The following data cover 16 films with (100) faces. For each, the table gives the work function and density of states near the Fermi level, calculated with r2SCAN in VASP 6.6.1. All structures were first relaxed with PBE. Only then were the listed properties calculated, with a different method.

| crystal | crystal structure | film | work function (eV) | DOS within 0.2 eV of the Fermi level (states/eV per atom) |
|---|---|---|---|---|
| AlSb(100) | I-4m2 | 10.9 Å | 4.2 | 0.406 |
| LaRh2As2(100) | P4/nmm | 8.7 Å | 4.0 | 0.440 |
| TiSi(100) | Pnma | 9.8 Å | 2.9 | 0.511 |
| LaIrSi3(100) | I4mm | 4.3 Å | 4.2 | 0.589 |
| WMoN2(100) | Imm2 | 4.3 Å | 4.2 | 0.661 |
| Fe2As(100) | P4/nmm | 7.3 Å | 4.7 | 0.699 |
| Ta3B2(100) | P4/mbm | 6.2 Å | 4.1 | 0.717 |
| YNi2Si2(100) | I4/mmm | 4.0 Å | 4.3 | 0.727 |
| Al2CoCuRu2(100) | Cmmm | 4.1 Å | 4.5 | 0.735 |
| CoIrSiGe(100) | P2_1 | 9.3 Å | 4.6 | 0.744 |
| LaSi(100) | Cmcm | 9.2 Å | 3.3 | 0.789 |
| Zr9Si4As2(100) | – | 11 Å, As at the surface | 3.7 | 0.865 |
| Ni4Pt3(100) | C2/m | 5.3 Å | 5.1 | 1.009 |
| AuPd(100) | P4/nmm | 5.7 Å | 5.2 | 1.099 |
| Zr3Si2(100) | P4/mbm | 3.6 Å | 3.6 | 1.106 |
| TiMo(100) | Cmmm | 11.1 Å | 3.6 | 1.272 |

Of the crystals listed, TiMo(100) has the highest density of states near the Fermi level, at 1.272 states/eV per atom, and AlSb(100) has the lowest density of states near the Fermi level, at 0.406 states/eV per atom. Sorting the table by the work function leaves the density of states near the Fermi level without any clear pattern.